In GPAW, we ran PBE calculations on 6 films with (110) faces that contain silicon. The table holds the resulting ionisation energy, surface energy relative to the bulk and H2 and minimum direct gap.

```
crystal	crystal structure	film	ionisation energy (eV)	surface energy against bulk and H2 (J/m²)	minimum direct gap (eV)
SiC(110)	zinc blende	12.4 Å, H-capped	5.064	-0.09	1.8
Si(110)	diamond	7.7 Å, H-capped	4.784	0.14	1.2
SiGe(110)	zinc blende	7.9 Å, H-capped	4.621	0.23	1.3
Si2Sn(110)	Imma	9.7 Å, H-capped	4.804	0.13	1.5
SiSn(110)	zinc blende	4.3 Å, H-capped	5.009	0.27	2.0
SiGe2Sn(110)	I-42d	6.3 Å, H-capped	4.725	0.33	1.5
```

If you compare the ionisation energy and the minimum direct gap column, you will see that a higher ionisation energy mostly goes with a larger minimum direct gap. Not every pair fits. Take SiC(110) (ionisation energy 5.064 eV, minimum direct gap 1.8 eV) and SiSn(110) (ionisation energy 5.009 eV, minimum direct gap 2.0 eV): SiC(110) has the higher ionisation energy, yet its minimum direct gap is smaller.